## Computed ionisation energy and band gap of sheets that contain selenium

The table lists ionisation energy and band gap for 12 sheets that contain selenium. All values were calculated with HSE06 in VASP 6.6.1. These calculations start from structures relaxed with PBE.

```
crystal      ionisation energy (eV)  band gap (eV)
BiSb3Te4Se2                   5.420           1.05
Hf2Se3S                       6.239           1.39
Zr3Se5S                       6.184           1.26
Hf3TeSe5                      5.580           0.85
As2Se3                        6.037           2.58
SiSe2                         6.641           3.70
GeBiSbSe4                     5.898           1.22
ZrHfSe2S2                     6.396           1.42
Bi6TeSe3S5                    6.493           1.55
Zr2SeS3                       6.593           1.58
Hf3Te2SeS3                    5.444           0.85
ZrHf2Se3S3                    6.346           1.49
```

Of the crystals in the table, SiSe2 has the highest ionisation energy, at 6.641 eV. The lowest ionisation energy belongs to BiSb3Te4Se2, at 5.420 eV. Where the ionisation energy is higher, the band gap is usually larger too. One exception is ZrHfSe2S2. Its ionisation energy of 6.396 eV exceeds the 6.037 eV of As2Se3. Its band gap, 1.42 eV, is nevertheless smaller than the 2.58 eV of As2Se3. Compare SiSe2 and Zr2SeS3. Their ionisation energy is almost equal: 6.641 eV and 6.593 eV. Their band gap is not: 3.70 eV and 1.58 eV. Averaged over the 4 crystals that contain tellurium, the ionisation energy is 5.734 eV. Averaged over the others, it is 6.292 eV.